The following table contains calculated defect formation energy and gap between filled and empty levels for 21 point defects in crystals that contain tellurium. All calculations used PBE and were run in GPAW 26.7.0.

```
crystal     crystal structure                                                                      defect  defect formation energy (eV)  gap between filled and empty levels (eV)
ZnTe              zinc blende                                                Te vacancy, cell of 31 atoms                          2.08                                     1.397
MgZn3Te4                P-43m                                         Zn-on-Mg antisite, cell of 32 atoms                          0.74                                     1.174
MgCd3Te4                 P3m1                                  Te vacancy (site 1 of 4), cell of 31 atoms                          2.58                                     1.058
Zn3Te2Se               Cmc2_1                                         Te-on-Se antisite, cell of 24 atoms                          0.47                                     1.004
SnBiSbTe4                   –                                  Bi-on-Sb antisite, sheet, cell of 28 atoms                         -0.28                                     0.742
Ga7Te10                   R32                                  Te vacancy (site 1 of 5), cell of 33 atoms                          1.63                                     0.583
Cd3TeSeS                 Imm2                                          Te-on-S antisite, cell of 30 atoms                          0.34                                     0.512
Sb2Te2Se                   Pm                                  Te vacancy (site 1 of 4), cell of 29 atoms                          1.20                                     0.282
Sb4Te5Se                    –                           Te vacancy (site 2 of 3), sheet, cell of 19 atoms                          1.20                                     0.264
Pt2TeSe3                    –          Te-on-Pt antisite (next to 3 Se and 3 Te), sheet, cell of 24 atoms                          1.51                                     0.251
Zn3HgTe4                 P3m1                           Te-on-Zn antisite (site 1 of 3), cell of 32 atoms                          2.47                                     0.219
Sb4Te3Se3                  Pm                           Se-on-Te antisite (site 3 of 3), cell of 30 atoms                         -0.15                                     0.185
CdHgTeSe                  R3m                                         Te-on-Se antisite, cell of 28 atoms                          0.13                                     0.000
Zn5TeC2                 P-62m  Te-on-C antisite, −2% biaxial strain in the (0001) plane, cell of 24 atoms                          0.49                                     0.000
ZnCdTe2                   R3m                                                Cd vacancy, cell of 27 atoms                          2.43                                     0.000
LiInTe2                  P3m1                                                In vacancy, cell of 35 atoms                          1.84                                     0.000
Be2Cd2TeS3               P3m1                           Cd-on-Be antisite (site 1 of 2), cell of 32 atoms                          0.12                                     0.000
Ga2TeS2                I4_1md                                                Ga vacancy, cell of 29 atoms                          2.77                                     0.000
LiSbTe2                  R-3m        Li vacancy, −1% biaxial strain in the (0001) plane, cell of 27 atoms                          1.60                                     0.000
GeSb2Te3Se                  –                                  Ge-on-Se antisite, sheet, cell of 28 atoms                          1.60                                     0.000
Bi2Te2Se                    –                                  Bi-on-Te antisite, sheet, cell of 35 atoms                          1.33                                     0.000
```

Although the defect formation energy is nearly identical for the Te vacancy in Ga7Te10 (1.63 eV) and the Ge-on-Se antisite in GeSb2Te3Se (1.60 eV), their gaps between filled and empty levels differ markedly, at 0.583 eV and 0.000 eV. For the crystals considered here, knowing the defect formation energy gives little indication of the gap between filled and empty levels.

The defects considered are neutral. Defect energies are given with respect to the pure elements as the reservoirs for added or removed atoms.